Density and band gap across crystals that contain oxygen

The density and band gap in this table come from HISS+SOC calculations in the unnamed plane-wave code and cover 11 crystals that contain oxygen.

```
crystal           density (g/cm³)  band gap (eV)
PdIrO2 (R-3m)               11.07           0.00
PdRuO2 (R-3m)                8.52           0.00
Ba2ZnWO6 (Fm-3m)             7.79           5.30
HfSn3O8 (Cmmm)               7.67           5.13
BaW2O6 (C2/m)                7.43           3.00
Sr2ZnWO6 (I4/m)              7.02           5.38
SiSn3O8 (Cmmm)               6.67           4.80
MgSb2O6 (C2/m)               5.56           4.57
MgNb2O6 (C2/m)               4.63           6.46
MgAs2O6 (C2/m)               4.05           6.00
BeO (rock salt)              3.57          11.70
```

- Density ranges from 3.57 g/cm³ for BeO up to 11.07 g/cm³ for PdIrO2.
- On the whole, band gap falls as density rises in this table, with some exceptions.
- One exception is Ba2ZnWO6: its density is higher than that of MgSb2O6 (7.79 g/cm³ against 5.56 g/cm³), yet its band gap is larger (5.30 eV against 4.57 eV).